The band gaps given below for 6 crystals of space group Cm that contain sulfur come from calculations with LDA in PySCF. We took structures that had already been relaxed with r2SCAN+D3(BJ). The mean atomic mass listed in the table is taken from the formula rather than from the calculations.

| crystal | mean atomic mass (u) | band gap (eV) |
|---|---|---|
| NbWS4 | 67.5 | 0.000 |
| MoSeS | 69.0 | 0.828 |
| W2MoS6 | 72.9 | 0.857 |
| Mo4Se5S3 | 72.9 | 0.841 |
| Hf2SeS3 | 88.7 | 0.723 |
| Bi3SbS6 | 94.1 | 0.668 |

W2MoS6 stands out with the largest band gap, 0.857 eV, whereas the smallest value, 0.000 eV, is found for NbWS4. The mean atomic mass does not follow the band gap in any evident way here. Averaged over the 3 crystals that contain molybdenum, the band gap is 0.842 eV, whereas the remaining crystals average 0.464 eV. Band gaps calculated with LDA are usually smaller than measured ones.